Computed band gap, ionisation energy and surface energy of films with (110) faces

Calculated values (r2SCAN, the unnamed code) of the band gap, ionisation energy and surface energy are listed for 10 films with (110) faces.

```
crystal       crystal structure    film  band gap (eV)  ionisation energy (eV)  surface energy (J/m²)
AlAgSe2(110)              I-42d   8.5 Å          2.186                    6.02                  0.422
LaSO(110)                  Cmce   8.0 Å          2.293                    3.93                  0.973
ZnO(110)               P4_2/mnm   5.9 Å          1.929                    6.54                  1.077
LaH3(110)                 Fm-3m   7.8 Å          1.488                    3.13                  0.753
Li4HN(110)               I4_1/a   3.4 Å          1.494                    2.74                  0.786
AgGaS2(110)               I-42d  10.0 Å          2.108                    6.21                  0.460
BeSnAs2(110)              I-42d   7.9 Å          0.716                    5.20                  0.834
InP(110)            zinc blende  22.8 Å          1.259                    5.39                  0.723
InSb(110)           zinc blende  13.7 Å          0.795                    4.74                  0.442
ZrCoBi(110)        half-Heusler  11.0 Å          0.248                    4.04                  1.586
```

The ionisation energy is highest for ZnO(110) (6.54 eV) and lowest for Li4HN(110) (2.74 eV). Ionisation energy and surface energy appear unrelated in these data.